Lattice parameter b, lattice parameter c, volume per atom and Poisson's ratio calculated for crystals of space group Pmc2_1

Using the unnamed code, the lattice parameter b, lattice parameter c, volume per atom and Poisson's ratio were calculated at the rVV10 level for 7 crystals of space group Pmc2_1, and the values are summarised in the following table.

```
crystal  b (Å)    c (Å)  volume per atom (Å³)  Poisson's ratio
GeSnTe2   4.75  12.2449                31.951           0.2868
Ge2TeSe   4.55  11.8101                27.742           0.3153
Sn2SeS    4.53  11.7041                27.514           0.2678
GePbSe2   4.47  11.7666                27.431           0.2966
GeSnSe2   4.58  11.5326                26.931           0.2718
GeSnS2    4.44  11.1255                24.041           0.2516
Ge2SeS    4.48  10.9987                23.603           0.2616
```

Crystals with a higher Poisson's ratio generally have a larger lattice parameter c as well. Ge2TeSe and GeSnTe2 depart from this pattern: with 0.3153 against 0.2868, Ge2TeSe has the higher Poisson's ratio, yet its lattice parameter c of 11.8101 Å is smaller than the 12.2449 Å found for GeSnTe2. Separating the table into the 3 crystals that contain sulfur and the others gives mean Poisson's ratios of 0.2603 and 0.2926 respectively. The Poisson's ratio grows with each step down the group in the series GeSnS2 0.2516, GeSnSe2 0.2718, GeSnTe2 0.2868, in which all other elements are kept the same.